Crystals of space group I4/m: computed formation energy and maximum zone-centre phonon frequency without LO shift

We calculated the formation energy and maximum zone-centre phonon frequency without LO shift of 17 crystals of space group I4/m. The method was MACE-MPA-0, and the program was MACE. The results are in the table.

```
crystal    formation energy (eV/atom)  max. phonon at Γ, no LO shift (cm⁻¹)
Sr2ZrHfO6                      −3.472                                775.02
Sr2HfTiO6                      −3.414                                795.31
Sr2HfSnO6                      −2.978                                743.63
Sr2ScSbO6                      −2.862                                738.54
Ca4ZnO5                        −2.731                                420.42
Sr2ZrRuO6                      −2.665                                720.30
ZrHfPb2O6                      −2.653                                753.84
Ca2NbSnO6                      −2.587                                620.72
Ba2NbBiO6                      −2.584                                709.00
Sr2NbBiO6                      −2.569                                713.36
Sr2RuSnO6                      −2.102                                681.20
ZrRuPb2O6                      −1.855                                712.97
Sc4AlN5                        −1.743                                571.10
Sc4GaN5                        −1.537                                552.23
Sc4InN5                        −1.515                                532.98
NiIr4Si10                      −0.488                                359.70
NbNi4                          −0.217                                219.64
```

We saw a tendency in the table. Where the maximum zone-centre phonon frequency without LO shift was higher, the formation energy was mostly lower. The tendency failed for ZrRuPb2O6 and Ca4ZnO5. ZrRuPb2O6 had a higher maximum zone-centre phonon frequency without LO shift (712.97 cm⁻¹ against 420.42 cm⁻¹). But its formation energy of −1.855 eV/atom was higher than the −2.731 eV/atom of Ca4ZnO5. The maximum zone-centre phonon frequency without LO shift ranged from 219.64 cm⁻¹ for NbNi4 to 795.31 cm⁻¹ for Sr2HfTiO6. Among the crystals that contain oxygen, 12 in all, the maximum zone-centre phonon frequency without LO shift averaged 698.69 cm⁻¹. The remaining crystals averaged 447.13 cm⁻¹. In Sc4AlN5 571.10 cm⁻¹, Sc4GaN5 552.23 cm⁻¹, Sc4InN5 532.98 cm⁻¹, one element moved down its group. The maximum zone-centre phonon frequency without LO shift fell without a break. These were calculated crystals. The calculations did not show that all can be made, and some exist only on paper.